Table: outward shift of the neighbours, maximum gap near the Fermi level and maximum shift of a host atom of point defects in crystals that contain chlorine

The table lists outward shift of the neighbours, maximum gap near the Fermi level and maximum shift of a host atom for 15 point defects in crystals that contain chlorine, calculated with rev-vdW-DF2 in VASP 6.6.1.

| crystal | crystal structure | defect | mean outward shift of neighbours (Å) | max. gap near the Fermi level (eV) | max. shift of a host atom (Å) |
|---|---|---|---|---|---|
| MgCl2 | CdI2 type | Mg vacancy, cell of 26 atoms | 0.065 | 5.334 | 0.1 |
| CrClO | Pmmn | O vacancy, cell of 23 atoms | -0.012 | 0.498 | 0.1 |
| Zn3CdCl8 | R-3m | Cd-on-Zn antisite, cell of 24 atoms | 0.125 | 3.682 | 0.1 |
| TaI2Cl2 | Immm | I vacancy (site 2 of 2), cell of 29 atoms | 0.088 | 0.646 | 0.2 |
| CrCl3 | R-3 | Cr vacancy, cell of 31 atoms | 0.084 | 1.198 | 0.2 |
| BeCl2 | Ibam | Be vacancy, cell of 29 atoms | -0.052 | 5.888 | 0.2 |
| NiSnCl2O2 | Pmm2 | O vacancy (site 2 of 2), cell of 23 atoms | -0.005 | 0.287 | 0.2 |
| Ag2ReCl6 | R-3 | Ag vacancy, cell of 35 atoms | -0.078 | 0.378 | 0.2 |
| BiClO | P4/nmm | O vacancy, cell of 23 atoms | -0.029 | 1.605 | 0.3 |
| ScAlCl6 | R3 | Cl vacancy (site 2 of 2), cell of 31 atoms | 0.323 | 3.790 | 0.4 |
| Mg3ICl5 | P31m | Mg-on-Cl antisite (site 1 of 2), cell of 27 atoms | -0.403 | 1.983 | 0.5 |
| Tl4CdCl4O | I4/mmm | Tl vacancy, cell of 29 atoms | 0.237 | 2.401 | 0.5 |
| ReNCl4 | I4 | N vacancy, cell of 23 atoms | 0.503 | 0.601 | 0.5 |
| SnICl | Pnma | Sn vacancy, cell of 23 atoms | 0.045 | 1.407 | 0.9 |
| BiSCl | Pnma | Bi vacancy, cell of 23 atoms | -0.514 | 0.796 | 2.3 |

The N vacancy in ReNCl4 has the largest outward shift of the neighbours (0.503 Å), the Bi vacancy in BiSCl the smallest (-0.514 Å). The outward shift of the neighbours and the maximum gap near the Fermi level show no clear relation in this table.